Calculated density, formation energy and volume per atom for crystals of three elements

The following table contains calculated values: the density, formation energy and volume per atom of 13 crystals of three elements, obtained with PET-OMat-S+D3(BJ) in UPET. Unlike the other columns, the mean atomic mass is not calculated but taken from the formula.

| crystal | mean atomic mass (u) | density (g/cm³) | formation energy (eV/atom) | volume per atom (Å³) |
|---|---|---|---|---|
| LiPN2 (I-42d) | 16 | 3.0 | -1.023 | 9.15 |
| Si5GeC4 (I-4) | 26 | 3.6 | -0.022 | 11.93 |
| ZrSi5N8 (I-4) | 25 | 3.9 | -1.145 | 10.54 |
| Na2ZnSe2 (Ibam) | 54 | 3.9 | -0.943 | 22.85 |
| CdZnS2 (P-4m2) | 60 | 4.5 | -0.763 | 22.16 |
| SiGe5N8 (Cc) | 36 | 4.9 | -0.382 | 12.15 |
| Ga3Te2Se (Cm) | 91 | 5.3 | -0.378 | 28.24 |
| Ga2SbAs (P-4m2) | 84 | 5.4 | -0.162 | 25.84 |
| ZrHf2S6 (C2/m) | 71 | 5.5 | -1.695 | 21.60 |
| NaInTe2 (I4/mcm) | 98 | 5.5 | -0.585 | 29.81 |
| GaInTe2 (P-3m1) | 110 | 5.6 | -0.282 | 32.54 |
| ZnPbTe2 (P3m1) | 132 | 6.2 | -0.245 | 35.59 |
| MoTeSe (P-3m1) | 101 | 7.6 | -0.455 | 21.99 |

A tendency can be seen in the table: a higher mean atomic mass mostly comes with a larger volume per atom. An exception is MoTeSe. Its mean atomic mass of 101 u exceeds the 84 u of Ga2SbAs, but its volume per atom, 21.99 Å³, is smaller than that of Ga2SbAs, 25.84 Å³. Likewise, ZrHf2S6 has a higher mean atomic mass than Na2ZnSe2, 71 u as opposed to 54 u, but its volume per atom of 21.60 Å³ is smaller than that of Na2ZnSe2, which is 22.85 Å³. ZnPbTe2 shows the largest volume per atom in the table (35.59 Å³), while the smallest belongs to LiPN2 (9.15 Å³).